**Crystals that contain magnesium and their minimum direct gap, mean nearest-neighbour distance and density**

Here we collect 16 crystals that contain magnesium. For each one the table gives the minimum direct gap, mean nearest-neighbour distance and density, calculated with PBE+D3 using SIESTA 5.4.2.

```
crystal     structure  minimum direct gap (eV)  mean nearest-neighbour distance (Å)  density (g/cm³)
MgS            P6_3mc                    3.454                               2.4613             2.03
Mg3AsP           Pmm2                    1.222                               2.6185             2.59
Mg5ZnS6        P4/mmm                    1.908                               2.5766             2.99
MgF2           rutile                    6.666                               2.0153             3.02
MgZnPI           P3m1                    0.962                               2.4692             3.62
BaCaMg4As4       P2/m                    1.270                               2.7620             3.82
Mg3HgTeS3          Cm                    1.140                               2.5205             4.01
Mg3CdF8         Pm-3m                    4.793                               2.2087             4.13
MgSe        rock salt                    2.589                               2.7470             4.14
BaCaMg4Sb4       P2/m                    1.008                               2.9603             4.20
MgGeN2         Pna2_1                    2.549                               1.9380             4.26
MgZnF4       I4_1/amd                    4.636                               2.1642             4.37
KMgBi          P4/nmm                    0.445                               3.2286             4.50
MgZn4Se5          R3m                    1.536                               2.4815             4.73
MgZnHgTe3        P3m1                    0.654                               2.7446             5.69
BaCaMg4Bi4       P2/m                    0.427                               3.0275             5.78
```

Among these crystals, MgF2 has the largest minimum direct gap (6.666 eV) and BaCaMg4Bi4 the smallest (0.427 eV). On the whole, a larger minimum direct gap goes with a smaller mean nearest-neighbour distance in this table. Expect some exceptions. The tendency does not hold for MgSe and MgZnPI. The minimum direct gap of MgSe is 2.589 eV and that of MgZnPI is 0.962 eV, but the mean nearest-neighbour distance of MgSe (2.7470 Å) is larger than that of MgZnPI (2.4692 Å). The minimum direct gap of MgSe (2.589 eV) is very close to that of MgGeN2 (2.549 eV). Their mean nearest-neighbour distance, 2.7470 Å and 1.9380 Å, is clearly different. In the series BaCaMg4As4 1.270 eV, BaCaMg4Sb4 1.008 eV, BaCaMg4Bi4 0.427 eV, only one element changes, moving down a group, and the minimum direct gap decreases every time.